For 9 films with (100) faces that contain silicon, the work function and density of states near the Fermi level were calculated with AM05, using SIESTA, and are listed in the table. The structures used here come from an earlier relaxation with PBEsol.

```
crystal	crystal structure	film	work function (eV)	DOS within 0.2 eV of the Fermi level (states/eV per atom)
LaMnSi(100)	P4/nmm	8.0 Å	2.468	1.0
BaPtSi3(100)	I4mm	4.4 Å	3.191	0.5
TiTaSi3Ge(100)	C2	8.4 Å	4.173	0.6
WMoSi4(100)	C2/m	15.6 Å	4.367	0.3
ZrCuSi2(100)	P4/nmm	3.7 Å	4.385	0.7
NiPdSi2(100)	Pmn2_1	6.8 Å	4.509	0.4
NiSi(100)	Pnma	10.2 Å	4.624	0.4
SiC(100)	Ama2	4.3 Å	4.706	0.2
CoNiSi2(100)	P2_1	13.2 Å	4.829	0.3
```

The work function ranges from 2.468 eV for LaMnSi(100) to 4.829 eV for CoNiSi2(100). As a rule, the density of states near the Fermi level is lower where the work function is larger, though the trend is not strict. One exception is ZrCuSi2(100). Its work function of 4.385 eV is larger than the 3.191 eV of BaPtSi3(100), but its density of states near the Fermi level, 0.7 states/eV per atom, is higher than that of BaPtSi3(100), 0.5 states/eV per atom. Taking only the 3 crystals that contain nickel, the work function averages 4.654 eV. The remaining crystals average 3.882 eV. The crystals WMoSi4(100) and ZrCuSi2(100) have nearly the same work function (4.367 eV and 4.385 eV), but clearly different values of the density of states near the Fermi level: 0.3 states/eV per atom and 0.7 states/eV per atom.